This exercise uses calculated data for 8 crystals that contain bismuth. The table gives volume per atom and density, obtained with vdW-DF3-opt2 in Quantum ESPRESSO. Note on the mass column: it comes from the formula alone, not from the calculations.

\begin{tabular}{lrrrr}
\hline
crystal & structure & volume per atom (Å³) & density (g/cm³) & mean atomic mass (u) \\
\hline
Bi4Te3 & R-3m & 34.66 & 8.341 & 174 \\
BaCaLi2Bi2 & P-3m1 & 28.82 & 5.850 & 102 \\
AlGaBiP & P3m1 & 25.87 & 5.402 & 84 \\
Ga4BiP3 & P-43m & 23.07 & 5.226 & 73 \\
Bi2Sb2Se3 & R-3m & 29.48 & 7.229 & 128 \\
BiO2 & C2/c & 14.33 & 9.308 & 80 \\
ZnSiBiSb & I2\_12\_12\_1 & 29.11 & 6.050 & 106 \\
AlBiO3 & R3c & 11.17 & 8.444 & 57 \\
\hline
\end{tabular}

Next we compare the mean atomic mass with the volume per atom. Crystals with a higher mean atomic mass mostly have a larger volume per atom as well. BiO2 and Ga4BiP3 run against this tendency. Although BiO2 has the higher mean atomic mass (80 u, compared with 73 u for Ga4BiP3), its volume per atom of 14.33 Å³ is smaller than the 23.07 Å³ of Ga4BiP3. For Bi4Te3 the volume per atom is 34.66 Å³, the largest value in the table. For AlBiO3 it is 11.17 Å³, the smallest value.